### Sheets that contain indium: band gap and electron affinity

Below are 8 sheets that contain indium with their band gap and electron affinity. All values are calculated: r2SCAN+rVV10, run in VASP. The geometries come from an earlier r2SCAN+D3(BJ) relaxation.

| crystal | form | band gap (eV) | electron affinity (eV) |
|---|---|---|---|
| InTeI | single layer | 1.650 | 4.43 |
| InS | single layer | 2.300 | 4.35 |
| In2SeS | single layer | 2.154 | 4.27 |
| Ga2In4TeSe5 | single layer | 1.501 | 4.25 |
| In2TeSe | 2 layers | 1.316 | 4.24 |
| GaInSe2 | 2 layers | 1.530 | 4.21 |
| InSe | 2 layers | 1.831 | 3.83 |
| Ga5InTe6 | single layer | 1.798 | 3.74 |

The electron affinity and the band gap show no clear connection here.